Calculations with MACE-MPA-0 in MACE gave the change in volume per atom and distance to the site's neighbours shown here. The set covers 7 point defects in crystals that contain niobium.

| crystal | crystal structure | defect | change in volume (%) | mean distance to neighbours (Å) |
|---|---|---|---|---|
| TaNbCo4 | P-3m1 | 16.7% Zr | 0.757 | 2.859 |
| Nb3Ru | P4/mmm | Sc-doped, cell of 32 atoms | 0.208 | 2.839 |
| HfTaNb2C4 | Cmmm | 25% O | -0.598 | 2.327 |
| NbCoCu | Imma | 25% Mn | -0.557 | 2.842 |
| Lu2NbVO8 | I-4 | Ti-doped, cell of 24 atoms | -3.240 | 2.239 |
| NbAl3 | I4/mmm | Zr-doped, cell of 36 atoms | 1.060 | 2.838 |
| Nb2AlC | P6_3/mmc | 25% Sn | 2.314 | 3.081 |

A larger change in volume per atom usually goes with a larger distance to the site's neighbours in this table. The trend fails for Zr-doped NbAl3 against NbCoCu with 25% Mn. Change in volume per atom: 1.060 % and -0.557 %. Distance to the site's neighbours: 2.838 Å and 2.842 Å. The distance to the site's neighbours of Zr-doped NbAl3 is smaller despite the larger change in volume per atom. The change in volume per atom is largest for Nb2AlC with 25% Sn and smallest for Ti-doped Lu2NbVO8. The two values are 2.314 % and -3.240 %.